## Point defects in crystals that contain arsenic: calculated change in volume per atom and distance to the site's neighbours

Listed below are 7 point defects in crystals that contain arsenic together with their change in volume per atom and distance to the site's neighbours. These values were obtained from calculations with PBEsol performed in Quantum ESPRESSO.

\begin{tabular}{lrrrr}
\hline
crystal & crystal structure & defect & change in volume (\%) & mean distance to neighbours (Å) \\
\hline
Ca2AuAs & Immm & 12.5\% Na, −3\% biaxial strain in the (110) plane & -0.301 & 3.2664 \\
YAs & rock salt & Si-doped, cell of 32 atoms & -0.081 & 2.8730 \\
InAs & I-4m2 & 6.25\% Cd, −1.5\% biaxial strain in the (001) plane & -0.182 & 2.6049 \\
AlIn4As5 & R3m & 20\% Si & -0.881 & 2.5998 \\
PtAs2 & Pa-3 & 12.5\% S & -0.350 & 2.4701 \\
Ga2InAs2P & P3m1 & 25\% Si & -0.606 & 2.3896 \\
AlIn3AsN3 & Pm & 16.7\% Sn, +2.4\% biaxial strain in the (100) plane & 0.598 & 2.1703 \\
\hline
\end{tabular}

The distance to the site's neighbours ranged from 2.1703 Å for AlIn3AsN3 with 16.7% Sn to 3.2664 Å for Ca2AuAs with 12.5% Na. Ordering the crystals by change in volume per atom did not bring their distance to the site's neighbours into any evident pattern.